## Calculated distance to the site's neighbours and change in volume per atom of point defects in crystals that contain scandium

Below are 18 point defects in crystals that contain scandium with their distance to the site's neighbours and change in volume per atom, as calculated in VASP 6.6.1 with PBE.

```
crystal     crystal structure                      defect  mean distance to neighbours (Å)  change in volume (%)
ScAl2InO6                  R3  Cd-doped, cell of 40 atoms                           2.2368                   4.9
Y6ScInN8                 C2/m  Ba-doped, cell of 32 atoms                           2.6232                   2.9
LuScSi2O7                  C2   F-doped, cell of 33 atoms                           2.0883                   2.4
YScGa4N6                   Cm                     16.7% C                           2.2182                   1.5
LuScB2O6                  R-3  Ca-doped, cell of 40 atoms                           2.3696                   1.4
Mg2ScGa3O8                 Cm  Ge-doped, cell of 28 atoms                           1.8924                   1.1
ScPt3              Cu3Au type   Y-doped, cell of 32 atoms                           2.8876                   1.1
ScNbPb2O6                Amm2                     16.7% N                           2.2217                   1.1
YScN2                    C2/m                     8.33% C                           2.3887                   1.0
ScAlGaN3                 P3m1  Zr-doped, cell of 24 atoms                           2.2239                   0.8
ScCuSO                   Pmm2                    12.5% Zn                           2.1665                   0.5
Sc3P2                    P4/m                    6.25% As                           2.8660                   0.5
Sc4Ir7Si6               Im-3m  Al-doped, cell of 34 atoms                           2.5947                   0.5
ScAlGa2O6                  R3  Si-doped, cell of 40 atoms                           1.8438                   0.4
ScTaMo4                 F-43m                     6.25% W                           2.6630                   0.1
ScAlO3                    R3c                    12.5% Co                           1.9556                   0.0
YSc2N3                  P-3m1   O-doped, cell of 36 atoms                           2.3460                  -0.2
ScN                 rock salt                    12.5% Ti                           2.1839                  -2.7
```

Y-doped ScPt3 comes out with the largest distance to the site's neighbours, at 2.8876 Å, while Si-doped ScAlGa2O6 has the smallest distance to the site's neighbours, at 1.8438 Å. Sorting by change in volume per atom does not bring the distance to the site's neighbours into any recognisable order. Looking at the 8 crystals that contain oxygen, their distance to the site's neighbours averages 2.0968 Å. The other crystals average 2.4995 Å.